**Calculated minimum direct gaps for a set of crystals that contain gallium**

For 12 crystals that contain gallium, the minimum direct gaps were computed with PBE in Quantum ESPRESSO. The table shows them. The crystal structures had been relaxed with PBEsol before these calculations. The mean atomic mass is not an output of the calculations but is fixed by the formula.

| crystal | structure | mean atomic mass (u) | minimum direct gap (eV) |
|---|---|---|---|
| Sc5GaN6 | C2/m | 31.55 | 1.156 |
| Al7GaP8 | R3m | 31.65 | 2.203 |
| GaAlP2 | Cm | 39.66 | 1.916 |
| Al3GaInP5 | Imm2 | 42.04 | 1.451 |
| SrHfGa2O6 | R32 | 50.16 | 3.512 |
| La2GaInO6 | R3 | 55.84 | 3.851 |
| GaInP2 | P3m1 | 61.62 | 0.684 |
| Cs4NbGaCl12 | R-3m | 62.20 | 0.731 |
| GaAuO3 | C2/c | 62.94 | 1.688 |
| Al5Ga2Sb2As5 | R3m | 63.75 | 0.447 |
| Al2GaInSe6 | R3 | 71.23 | 0.380 |
| GaAlSb2 | R3m | 85.06 | 0.326 |

The minimum direct gap is largest for La2GaInO6 (3.851 eV) and smallest for GaAlSb2 (0.326 eV). On the whole, the minimum direct gap is smaller where the mean atomic mass is higher. La2GaInO6 and Sc5GaN6 go against this. The mean atomic mass of La2GaInO6 is higher (55.84 u against 31.55 u), but its minimum direct gap is larger (3.851 eV against 1.156 eV). The 3 crystals that contain oxygen have a mean minimum direct gap of 3.017 eV. For the others the mean is 1.033 eV.